Crystals of space group P-4m2: calculated minimum direct gaps

For 9 crystals of space group P-4m2, the table reports minimum direct gaps as obtained from calculations with HSEsol. These calculations were carried out in VASP. Before these calculations, all structures had been relaxed with PBE. Unlike the other columns, the mean atomic mass comes from the formula alone.

```
crystal	minimum direct gap (eV)	mean atomic mass (u)
Hf3TiSe8	0.70	101
GaAlSb2	1.01	85
Cd2SeS	1.55	84
GaAlAs2	1.62	62
Zn2SeS	2.49	60
HfTiO4	3.88	48
YNbO4	3.25	41
GaAlP2	2.30	40
NbAlO4	3.43	31
```

- The minimum direct gap ranges from 0.70 eV for Hf3TiSe8 to 3.88 eV for HfTiO4.
- In most cases, a larger minimum direct gap goes with a lower mean atomic mass.
- One exception concerns HfTiO4 and GaAlP2. Of the two, HfTiO4 has the larger minimum direct gap, at 3.88 eV compared with 2.30 eV. Its mean atomic mass of 48 u is nevertheless higher than the 40 u found for GaAlP2.